**Table of density and volume per atom for crystals of space group Cm that contain sulfur**

Unnamed-code calculations with PBEsol gave the density and volume per atom of the 7 crystals of space group Cm that contain sulfur tabulated below.

```
crystal        density (g/cm³)  volume per atom (Å³)
Cd3HgTeS3                5.861                 26.97
Sn3Pb3TeSe2S3            7.046                 26.70
Hg5Se2S3                 7.822                 26.69
Cd5Se2S3                 5.212                 26.00
Zn3HgTeS3                5.697                 22.61
Mg2ZnHgS4                4.457                 20.62
Zn5Se2S3                 4.728                 20.41
```

Where the volume per atom is larger, the density is mostly higher as well. Against this, Cd3HgTeS3 has a larger volume per atom than Hg5Se2S3 (26.97 Å³ against 26.69 Å³) but a lower density (5.861 g/cm³ against 7.822 g/cm³). Mean atomic mass in u, divided by volume per atom in Å³ and multiplied by 1.6605, gives the density in g/cm³. The 3 crystals that contain zinc have a mean density of 4.961 g/cm³, the others one of 6.485 g/cm³. Whether each of these crystals can be made is not settled by such calculations, and some are known only on paper.